### Calculated formation energy and volume per atom of crystals of three elements

The following data cover 15 crystals of three elements. For each crystal they give the formation energy and volume per atom, calculated with PET-MAD-S 1.6 in UPET.

```
crystal,formation energy (eV/atom),volume per atom (Å³)
W3Mo2Si10 (Fmmm),-0.37,13.309
B4Sb3As (P-4m2),0.24,16.919
LaMgHg2 (Heusler),-0.51,25.087
In6SbN5 (Cm),0.06,17.986
Ta2NbSi6 (C222),-0.49,14.319
In2AsP (C2),-0.37,27.039
LiAl2Cu (P-3m1),-0.01,18.767
KLuS2 (R-3m),-2.18,24.527
TiAgS2 (P-3m1),-1.05,17.481
LaGa2Pd2 (P4/nmm),-0.89,19.590
Ga4Bi3Sb (P-43m),-0.08,31.338
Ca2GaAg (Amm2),-0.40,26.920
K2SeS2 (Cmc2_1),-0.99,28.114
AlIn3N4 (Cm),-0.44,14.138
GaCuTe2 (P4/mmm),-0.08,22.769
```

Of the crystals listed, Ga4Bi3Sb has the largest volume per atom, at 31.338 Å³. The smallest volume per atom belongs to W3Mo2Si10, at 13.309 Å³. Knowing the formation energy of a crystal in this table says little about its volume per atom. Crystals that contain gallium number 4 in this table. Their mean volume per atom is 25.154 Å³, compared with 19.790 Å³ for the others.